Mean nearest-neighbour distance, elastic constant C33, maximum zone-centre phonon frequency without LO shift and elastic constant C11 of crystals of space group R-3m that contain carbon

For 10 crystals of space group R-3m that contain carbon, we calculated the mean nearest-neighbour distance, elastic constant C33, maximum zone-centre phonon frequency without LO shift and elastic constant C11. The calculations used PET-OMat-S and were carried out in UPET.

```json
[
  {"crystal": "ZrTi2WC4", "mean nearest-neighbour distance (Å)": 2.20, "C33 (GPa)": 464.75, "max. phonon at Γ, no LO shift (cm⁻¹)": 714.1, "C11 (GPa)": 496.85},
  {"crystal": "Ta4Nb3C7", "mean nearest-neighbour distance (Å)": 2.23, "C33 (GPa)": 479.80, "max. phonon at Γ, no LO shift (cm⁻¹)": 644.2, "C11 (GPa)": 516.41},
  {"crystal": "Zr2Nb2CrC5", "mean nearest-neighbour distance (Å)": 2.24, "C33 (GPa)": 426.11, "max. phonon at Γ, no LO shift (cm⁻¹)": 641.4, "C11 (GPa)": 465.76},
  {"crystal": "Ta3Nb2C5", "mean nearest-neighbour distance (Å)": 2.24, "C33 (GPa)": 480.74, "max. phonon at Γ, no LO shift (cm⁻¹)": 637.1, "C11 (GPa)": 517.78},
  {"crystal": "ScVC2", "mean nearest-neighbour distance (Å)": 2.15, "C33 (GPa)": 395.77, "max. phonon at Γ, no LO shift (cm⁻¹)": 679.4, "C11 (GPa)": 416.29},
  {"crystal": "Ti2Fe4SnC", "mean nearest-neighbour distance (Å)": 2.16, "C33 (GPa)": 314.62, "max. phonon at Γ, no LO shift (cm⁻¹)": 512.6, "C11 (GPa)": 212.42},
  {"crystal": "Hf2W2C3", "mean nearest-neighbour distance (Å)": 2.20, "C33 (GPa)": 381.94, "max. phonon at Γ, no LO shift (cm⁻¹)": 659.0, "C11 (GPa)": 402.95},
  {"crystal": "ScTaC2", "mean nearest-neighbour distance (Å)": 2.25, "C33 (GPa)": 426.79, "max. phonon at Γ, no LO shift (cm⁻¹)": 706.3, "C11 (GPa)": 471.25},
  {"crystal": "Nb5C2N3", "mean nearest-neighbour distance (Å)": 2.21, "C33 (GPa)": 401.52, "max. phonon at Γ, no LO shift (cm⁻¹)": 596.0, "C11 (GPa)": 428.71},
  {"crystal": "ScNbC2", "mean nearest-neighbour distance (Å)": 2.26, "C33 (GPa)": 405.05, "max. phonon at Γ, no LO shift (cm⁻¹)": 672.7, "C11 (GPa)": 440.47}
]
```

Of all the crystals here, Ta3Nb2C5 has the highest elastic constant C11, at 517.78 GPa. Ti2Fe4SnC has the lowest, at 212.42 GPa. Rank the crystals by elastic constant C33, then by elastic constant C11. The two rankings match crystal for crystal.

The 3 crystals that contain tantalum have a mean elastic constant C11 of 501.81 GPa. The others average 409.06 GPa. The series ScVC2 416.29 GPa, ScNbC2 440.47 GPa, ScTaC2 471.25 GPa swaps one element for the next one down its group. Each swap raises the elastic constant C11.